The table below covers 18 crystals of space group Cm. Its columns give the Young's modulus, mean nearest-neighbour distance and longitudinal speed of sound. None of these values was measured. They come from PET-MAD-S 1.6 calculations in UPET.

\begin{tabular}{lrrr}
\hline
crystal & Young's modulus (GPa) & mean nearest-neighbour distance (Å) & longitudinal speed of sound (km/s) \\
\hline
Si5PbC6 & 350 & 1.9089 & 8.784 \\
Zr4Si7Ge & 210 & 2.5806 & 6.691 \\
ScGaIn4N6 & 155 & 2.0577 & 5.964 \\
HfSnC2 & 151 & 2.1753 & 5.150 \\
GaSi11 & 119 & 2.4693 & 6.675 \\
AlGaSbP & 93 & 2.4567 & 5.171 \\
Ba3SrSi4N8 & 93 & 1.9825 & 5.380 \\
GaInB2Sb4 & 92 & 2.4177 & 4.344 \\
Ca2Mg4As3N & 84 & 2.4804 & 5.408 \\
Be5HgTe6 & 78 & 2.4758 & 4.064 \\
Hf2Ti2SeS7 & 74 & 2.4555 & 4.237 \\
Cu2HgSiSe3S & 68 & 2.3030 & 4.054 \\
Mg10Al3In & 62 & 2.8747 & 5.695 \\
Mg4Te2SeS & 43 & 2.5768 & 4.378 \\
Si5Pb3 & 43 & 2.5271 & 3.392 \\
Sc3GaP4 & 42 & 2.4713 & 5.757 \\
In2TeS & 40 & 2.6402 & 2.890 \\
K4Se5S & 23 & 2.6998 & 3.022 \\
\hline
\end{tabular}

The highest longitudinal speed of sound belongs to Si5PbC6 (8.784 km/s). The lowest longitudinal speed of sound belongs to In2TeS (2.890 km/s). Crystals with a higher longitudinal speed of sound tend to have a higher Young's modulus as well. The tendency does not always hold. For Sc3GaP4 the longitudinal speed of sound is 5.757 km/s, for GaInB2Sb4 it is 4.344 km/s. The Young's modulus of Sc3GaP4 is 42 GPa, which is lower than the 92 GPa of GaInB2Sb4. Mg10Al3In and HfSnC2 are another exception. Mg10Al3In has the higher longitudinal speed of sound (5.695 km/s against 5.150 km/s). Yet its Young's modulus is lower: 62 GPa against 151 GPa. The 5 crystals that contain sulfur have a mean longitudinal speed of sound of 3.716 km/s. For the others the mean is 5.575 km/s.